### Debye temperature, maximum zone-centre phonon frequency without LO shift, Poisson's ratio and mean nearest-neighbour distance for a set of crystals that contain lithium

The table lists 16 crystals that contain lithium. For each one it gives the Debye temperature, maximum zone-centre phonon frequency without LO shift, Poisson's ratio and mean nearest-neighbour distance. All values were calculated with PET-OMat-S in UPET 0.3.1.

```
crystal,structure,elastic Debye temperature (K),"max. phonon at Γ, no LO shift (cm⁻¹)",Poisson's ratio,mean nearest-neighbour distance (Å)
Li4GaH4,I4/m,647.4,1092,0.12,1.969
Li2NbVO6,R3,474.1,861,0.33,1.872
Li2Zn2AsP,R3m,444.5,378,0.17,2.515
LiFePO4,R-3,389.1,1214,0.37,1.671
Li2NiP2O7,Imma,377.0,1146,0.24,1.651
LiCrSeS,R3m,356.6,304,0.26,2.498
Li2BeSnS4,I-4,335.7,502,0.29,2.246
Li6CoSn2,P-62m,285.3,359,0.27,2.767
LiAg2PS4,I-42m,237.8,479,0.35,2.251
KLi2Sb,Heusler,231.5,241,0.29,3.124
BaCaLi2Bi2,P-3m1,213.7,329,0.18,3.091
LiGa2CuTe4,I-42m,204.0,352,0.29,2.628
Li2GeSe3,Imm2,197.6,344,0.33,2.423
Li2VTe2,P-4m2,167.5,327,0.34,2.767
LiLaAg,P-6m2,151.9,324,0.38,2.969
NaLiIn2Se4,C222_1,150.5,308,0.36,2.631
```

- The maximum zone-centre phonon frequency without LO shift and the Debye temperature tend to rise together. Where the maximum zone-centre phonon frequency without LO shift is higher, the Debye temperature is usually higher too.
- The tendency does not hold for LiGa2CuTe4 and LiCrSeS. With 352 cm⁻¹ against 304 cm⁻¹, LiGa2CuTe4 has the higher maximum zone-centre phonon frequency without LO shift, but with 204.0 K against 356.6 K, its Debye temperature is lower.
- The same happens with Li2VTe2 and KLi2Sb. Of the two, Li2VTe2 has the higher maximum zone-centre phonon frequency without LO shift (327 cm⁻¹ against 241 cm⁻¹). Its Debye temperature, though, is lower: 167.5 K against 231.5 K.
- Compare LiCrSeS and NaLiIn2Se4. Their maximum zone-centre phonon frequency without LO shift barely differs: 304 cm⁻¹ against 308 cm⁻¹. Their Debye temperature does: 356.6 K against 150.5 K.